Table of mean nearest-neighbour distance and density for crystals of space group Cm that contain selenium

The table below lists mean nearest-neighbour distance and density for 14 crystals of space group Cm that contain selenium, calculated with PBE+D4 in CP2K 2026.2. The mean atomic mass needs no calculation. It is fixed by the formula.

\begin{tabular}{lrrr}
\hline
crystal & mean atomic mass (u) & mean nearest-neighbour distance (Å) & density (g/cm³) \\
\hline
ZnCd3Te2SeS & 96.1 & 2.5399 & 5.47 \\
MgZnSe2 & 61.9 & 2.4954 & 4.15 \\
BiSb3TeSe2S3 & 95.6 & 2.7934 & 6.03 \\
In2TeSe & 109.1 & 2.7366 & 5.56 \\
AlGa2Tl3TeSe5 & 108.5 & 2.5328 & 6.34 \\
BiSb3Te4Se2 & 124.3 & 2.9196 & 6.72 \\
Mg3CdSe2S2 & 50.9 & 2.4834 & 3.40 \\
Cu2AuAsSeS3 & 71.8 & 2.3137 & 5.90 \\
BiSb3Te3Se2S & 114.7 & 2.8859 & 6.47 \\
BiSb3Se2S4 & 86.0 & 2.7601 & 5.70 \\
Ga3Tl3TeSe5 & 112.1 & 2.5383 & 6.53 \\
BiSb3Te2Se2S2 & 105.2 & 2.8381 & 6.18 \\
Cu2AuAsSe3S & 83.5 & 2.3418 & 6.36 \\
Bi2Sb2Te3Se3 & 128.1 & 2.9174 & 6.93 \\
\hline
\end{tabular}

At the top of the density range is Bi2Sb2Te3Se3 with 6.93 g/cm³. At the bottom is Mg3CdSe2S2 with 3.40 g/cm³. The table shows a tendency for mean atomic mass to be higher where density is higher. The tendency does not hold for Cu2AuAsSe3S and In2TeSe. With density values of 6.36 g/cm³ and 5.56 g/cm³, the mean atomic mass of Cu2AuAsSe3S is lower: 83.5 u against 109.1 u. With a volume per atom of 32.6 Å³ against 21.8 Å³, the atoms of In2TeSe take up more room than those of Cu2AuAsSe3S. This more than compensates for their higher mass and makes In2TeSe the less dense crystal. The same deviation appears for Cu2AuAsSeS3 and ZnCd3Te2SeS. With 5.90 g/cm³ against 5.47 g/cm³, the density of Cu2AuAsSeS3 is higher. Its mean atomic mass, 71.8 u, is nevertheless lower than that of ZnCd3Te2SeS, 96.1 u. Density is mean atomic mass over volume per atom. For ZnCd3Te2SeS the mean atomic mass is higher than for Cu2AuAsSeS3, but the volume per atom is larger as well, 29.2 Å³ against 20.2 Å³. That makes ZnCd3Te2SeS the less dense of the two. BiSb3Te3Se2S and Cu2AuAsSe3S have nearly the same density, 6.47 g/cm³ and 6.36 g/cm³, but clearly different mean atomic mass: 114.7 u against 83.5 u.